Calculated with r2SCAN in the unnamed code, the lattice parameter a and electron–phonon coupling constant of 8 crystals of space group Pm-3m that contain nitrogen are listed here.

| crystal | a (Å) | electron–phonon coupling λ |
|---|---|---|
| La3YN | 5.240 | 0.819 |
| Zr4BN3 | 4.656 | 0.602 |
| Zr4CN3 | 4.617 | 0.643 |
| Hf4BN3 | 4.591 | 0.593 |
| HfTi3CN3 | 4.343 | 0.602 |
| Ti4BN3 | 4.289 | 0.632 |
| Ti4CN3 | 4.254 | 0.590 |
| InNi3N | 3.837 | 0.252 |

The lattice parameter a is largest for La3YN and smallest for InNi3N. Crystals with a larger electron–phonon coupling constant mostly have a larger lattice parameter a as well. An exception is Ti4BN3. Its electron–phonon coupling constant, 0.632, is larger than that of Hf4BN3, 0.593, but its lattice parameter a, 4.289 Å, is smaller than the 4.591 Å of Hf4BN3.